Calculated outward shift of the neighbours, defect formation energy and maximum shift of a host atom: point defects in crystals that contain silicon

Calculated outward shift of the neighbours, defect formation energy and maximum shift of a host atom are given here for 16 point defects in crystals that contain silicon. The method is PET-OMat-S, and the program is UPET.

```
crystal     crystal structure                                                       defect  mean outward shift of neighbours (Å)  defect formation energy (eV)  max. shift of a host atom (Å)
SiGe2C                   P3m1                           Ge-on-C antisite, cell of 36 atoms                                 0.302                          −1.5                           0.32
Si3Ge3SnC                Pmm2                          Si-on-Sn antisite, cell of 32 atoms                                −0.184                          −0.5                           0.19
SiGe2Sn                  P3m1  Ge-on-Si antisite (next to 1 Ge and 3 Si), cell of 32 atoms                                 0.046                          −0.1                           0.05
SiGe                 wurtzite                          Ge-on-Si antisite, cell of 36 atoms                                 0.044                          −0.1                           0.05
Hf3Si3P8                   C2             P-on-Si antisite (4-fold site), cell of 28 atoms                                −0.079                           0.4                           0.13
SrAl2Si2                P-3m1                          Si-on-Al antisite, cell of 30 atoms                                −0.092                           0.6                           0.16
ScTaRu2Si2             Pmn2_1                          Ru-on-Ta antisite, cell of 24 atoms                                −0.029                           0.7                           0.16
FeSiAs           half-Heusler                                 Si vacancy, cell of 23 atoms                                 0.071                           0.8                           0.07
ScNi2Si2               I4/mmm                          Si-on-Ni antisite, cell of 25 atoms                                 0.122                           1.2                           0.12
ZrHfSi2O8               I-4m2            Zr-on-Si antisite (site 2 of 2), cell of 36 atoms                                 0.245                           1.4                           0.27
SiSn3S8                     –             S vacancy (site 3 of 3), sheet, cell of 23 atoms                                 0.056                           1.5                           0.45
W2MoSi4Ge2                 Cm          Si vacancy (next to 5 Ge and 5 W), cell of 26 atoms                                −0.016                           1.6                           0.18
ZrTiSi2                Pmc2_1   Si vacancy (next to 2 Si, 3 Ti and 4 Zr), cell of 31 atoms                                −0.022                           2.3                           0.11
TiNbSi4                  F222                                 Ti vacancy, cell of 35 atoms                                −0.042                           4.1                           0.11
Hf2SiGeO8                 I-4            Ge-on-Hf antisite (site 2 of 2), cell of 24 atoms                                −0.026                           7.8                           0.21
Si3Ge3N8                  P-6                                 Ge vacancy, cell of 27 atoms                                 0.052                           8.8                           0.20
```

Of the crystals in the table, the Ge vacancy in Si3Ge3N8 has the highest defect formation energy, at 8.8 eV. The lowest defect formation energy belongs to the Ge-on-C antisite in SiGe2C, at −1.5 eV. Sorting the table by the defect formation energy does not bring the maximum shifts of a host atom into any clear order. No charged defects are considered. The energies assume atoms are exchanged with the pure elements.